### Substitution energy and distance to the site's neighbours for a set of point defects in crystals that contain palladium

This section reports substitution energy and distance to the site's neighbours of 12 point defects in crystals that contain palladium, computed with PBEsol in the unnamed plane-wave code.

| crystal | crystal structure | defect | substitution energy (eV) | mean distance to neighbours (Å) |
|---|---|---|---|---|
| Cu3Pd | Cu3Au type | Au-doped, cell of 32 atoms | 0.1 | 2.609 |
| MnPd | CsCl type | Fe-doped, cell of 32 atoms | 0.5 | 2.621 |
| PdPtSiGe | Pm | Au-doped, cell of 32 atoms | 1.5 | 2.735 |
| Pd2Si | P-62m | Co-doped, cell of 27 atoms | 0.7 | 2.278 |
| Pd9Sn2Bi | P4/mmm | Zn-doped, cell of 24 atoms | 0.6 | 2.774 |
| Mg2Pd3Si | R-3m | Al-doped, cell of 24 atoms | 0.2 | 2.489 |
| Pd | fcc | Zn-doped, cell of 27 atoms | -1.5 | 2.715 |
| Ga5Pd | I4/mcm | Pb-doped, cell of 24 atoms | 1.4 | 2.675 |
| LiZrAlPd | F-43m | Ta-doped, cell of 32 atoms | 1.7 | 2.673 |
| TaPd3 | I4/mmm | Nb-doped, cell of 36 atoms | 0.2 | 2.769 |
| Ti2Pd | I4/mmm | Hf-doped, cell of 27 atoms | 0.1 | 2.950 |
| NiPdSiGe | Pmc2_1 | Cu-doped, cell of 32 atoms | 1.1 | 2.450 |

Of the crystals listed, Hf-doped Ti2Pd has the largest distance to the site's neighbours, at 2.950 Å, and Co-doped Pd2Si the smallest, at 2.278 Å. The distance to the site's neighbours and the substitution energy show no consistent trend with respect to each other here. Averaged over the 4 crystals that contain silicon, the distance to the site's neighbours is 2.488 Å, against 2.723 Å for the remaining crystals. The distance to the site's neighbours of Au-doped PdPtSiGe (2.735 Å) is close to that of Zn-doped Pd (2.715 Å), while their substitution energies differ markedly: 1.5 eV against -1.5 eV.

Energies are for neutral defects, with the pure elements as the source and sink of exchanged atoms.